## Crystals of space group Pmn2_1 that contain selenium compared by band gaps

The table lists band gaps for 8 crystals of space group Pmn2_1 that contain selenium, calculated with PBE in VASP. Unlike the other columns, the mean atomic mass comes from the formula and was not calculated.

| crystal | band gap (eV) | mean atomic mass (u) |
|---|---|---|
| Be3Se4 | 1.34 | 49.0 |
| Zn3BeSe4 | 1.76 | 65.1 |
| Be3CdSe4 | 2.53 | 56.9 |
| MgZn3Se3S | 1.69 | 61.2 |
| Ti2SeS | 0.00 | 51.7 |
| Mg3CdSe4 | 2.01 | 62.7 |
| Be4TeSe3 | 2.86 | 50.1 |
| Ga3SbSe4 | 0.00 | 80.9 |

Of the crystals in the table, 4 contain beryllium. Their mean band gap is 2.12 eV, and that of the others is 0.92 eV. Knowing the band gap of a crystal in this table tells little about its mean atomic mass.